Calculated change in volume per atom and density of states near the Fermi level of point defects in crystals that contain oxygen

In this exercise we examine 9 point defects in crystals that contain oxygen. The table reports their change in volume per atom and density of states near the Fermi level, each calculated with vdW-DF-cx as implemented in SIESTA.

| crystal | crystal structure | defect | change in volume (%) | DOS within 0.4 eV of the Fermi level (states/eV per atom) |
|---|---|---|---|---|
| IrO2 | P4_2/mnm | Ca-doped, cell of 24 atoms | 3.75 | 0.5 |
| ZnCuO2 | R3m | 25% In | 4.90 | 0.5 |
| Ir3WO8 | Cmmm | P-doped, cell of 24 atoms | 4.13 | 0.4 |
| Ba2TiRuO6 | P4/mmm | 16.7% H | 1.76 | 0.3 |
| TaIrO4 | Pmn2_1 | La-doped, cell of 24 atoms | 5.80 | 0.3 |
| LiO8 | C2/m | N-doped, cell of 36 atoms | 1.19 | 0.3 |
| LiInO | P4/mmm | F-doped, cell of 24 atoms | 1.38 | 0.1 |
| SnO | P4/nmm | 12.5% Sb | -3.45 | 0.1 |
| GaAgSO | Pmm2 | 12.5% Cl | 1.07 | 0.1 |

Among these crystals, La-doped TaIrO4 has the largest change in volume per atom and SnO with 12.5% Sb the smallest. In most cases, the crystals whose density of states near the Fermi level is higher are also those whose change in volume per atom is larger. One exception is Ca-doped IrO2. Its density of states near the Fermi level of 0.5 states/eV per atom exceeds the 0.3 states/eV per atom of La-doped TaIrO4, while its change in volume per atom, at 3.75 %, is smaller than that of La-doped TaIrO4, at 5.80 %. The mean change in volume per atom is 4.56 % among the 3 crystals that contain iridium and 1.14 % among the rest.